We report the ionisation energy and electron affinity of 8 films with (010) faces. All values were obtained from PBE+D3 calculations performed with CP2K 2026.2. The crystal structures entering these calculations had been optimized with PBEsol.

```
crystal         crystal structure             film  ionisation energy (eV)  electron affinity (eV)
ZnHg2Te2S(010)               Imm2            6.6 Å                     4.6                   4.030
Ge7C(010)                      Cm            7.6 Å                     4.6                   4.550
Hg6Te5Se(010)                  Cm           13.7 Å                     4.8                   4.486
SiGe2Sn(010)                 Fmm2  4.9 Å, H-capped                     5.1                   3.663
MgZnO2(010)                    Cm            4.9 Å                     5.7                   3.557
CsPbBr3(010)                 Pnma            9.1 Å                     5.8                   2.599
SiGeO4(010)                Pmn2_1           17.3 Å                     8.3                   5.238
BiF3(010)                    Pnma            3.6 Å                     8.5                   4.256
```

No consistent trend connects the ionisation energy with the electron affinity in the present data.